Listed are 15 crystals that contain oxygen together with their electronic permittivity, effective electron mass and maximum zone-centre phonon frequency without LO shift. The numbers come from calculations with PBE+D3(BJ), run in VASP 6.6.1.

```
crystal,electronic relative permittivity,electron mass (mₑ),"max. phonon at Γ, no LO shift (cm⁻¹)"
LiS2ClO2 (Imm2),3.2,2.1,904.3
HgO (P3_221),6.2,1.9,551.6
Na2SO4 (Fddd),2.3,0.5,1092.3
ZnSn3O4 (Pmm2),7.3,0.5,536.5
LiIO4 (I4_1/a),3.9,0.5,784.2
SiO2 (I4/mcm),2.6,0.5,1015.6
Ag2SO4 (Fddd),3.6,0.5,1019.9
H2O (I4_1/amd),2.4,0.5,3446.7
AlHO2 (Cmc2_1),2.9,0.4,3073.3
BiBrO (P4/nmm),6.7,0.4,451.8
MgZnH4O4 (P2/m),3.0,0.4,3719.9
ZnSn3O4 (Amm2),6.9,0.4,497.6
MgSn3O4 (Amm2),6.4,0.3,565.1
AlGaO3 (R3m),3.8,0.3,720.5
ZnO (rock salt),5.4,0.2,234.7
```

Of all entries, MgZnH4O4 has the highest maximum zone-centre phonon frequency without LO shift (3719.9 cm⁻¹) and ZnO has the lowest maximum zone-centre phonon frequency without LO shift (234.7 cm⁻¹). The electronic permittivity mostly runs against the maximum zone-centre phonon frequency without LO shift. Crystals whose maximum zone-centre phonon frequency without LO shift is higher generally show a lower electronic permittivity. There are exceptions, ZnSn3O4 (Pmm2) among them. Its maximum zone-centre phonon frequency without LO shift (536.5 cm⁻¹) is higher than that of ZnO (234.7 cm⁻¹), while its electronic permittivity (7.3) is higher than that of ZnO (5.4). Averaged over the 3 crystals that contain hydrogen, the maximum zone-centre phonon frequency without LO shift is 3413.3 cm⁻¹, compared with 697.8 cm⁻¹ for the rest.